**The densities of states near the Fermi level of crystals that contain titanium from calculation**

Below are the densities of states near the Fermi level of 9 crystals that contain titanium. They were calculated, not measured. The method was PBE, and the program was FLEUR MaX-R8.1. The crystal structures had been relaxed with PBEsol before these calculations. The mean atomic mass is not a result of the calculations. It follows from the formula.

```
crystal,structure,mean atomic mass (u),DOS within 0.2 eV of the Fermi level (states/eV per atom)
Ti2VC3,Immm,30,0.3
Ti3AlC,Pm-3m,37,0.6
TiMoSi4,F222,43,0.4
Ti2GaB,P6_3/mmc,44,0.7
Ti7V,P-6m2,48,1.3
ZrTiN,Pmn2_1,51,0.5
TiCu,NiAs type,56,1.1
Ti3Ru2,I4/mmm,69,0.5
TiRuGe,P4/nmm,74,0.4
```

The highest density of states near the Fermi level in the table belongs to Ti7V, with 1.3 states/eV per atom. The lowest belongs to Ti2VC3, with 0.3 states/eV per atom. A crystal's density of states near the Fermi level gives no clear hint of its mean atomic mass in this set.